Volume per atom and density of crystals that contain selenium

This update covers 11 crystals that contain selenium, with the volume per atom and density of each calculated with PBEsol in GPAW.

| crystal | volume per atom (Å³) | density (g/cm³) |
|---|---|---|
| SeO3 (R-3c) | 9.710 | 5.428 |
| InSe (I4/mcm) | 26.228 | 6.135 |
| CdCu2SnTeSe3 (Cm) | 25.315 | 5.926 |
| Ta2Se3 (P2_1/m) | 19.363 | 10.271 |
| ZnGeSeC (I2_12_12_1) | 16.629 | 5.717 |
| Na5LiSe6 (P-62m) | 24.312 | 3.391 |
| SbSe2F (Amm2) | 33.298 | 3.724 |
| Pt3TeSe3S2 (R3) | 19.992 | 9.357 |
| GaInSe2 (P4/nbm) | 24.293 | 5.853 |
| VTl3SeS3 (R3m) | 26.182 | 6.653 |
| Mg2ZnTeSe2 (P-3m1) | 21.321 | 5.186 |

The density and the volume per atom don't seem to be connected in any clear way here. Throughout, density means mean atomic mass over volume per atom. In units of u and Å³ this ratio is converted to g/cm³ with a factor of 1.6605. The volume per atom is largest for SbSe2F and smallest for SeO3, with values of 33.298 Å³ and 9.710 Å³.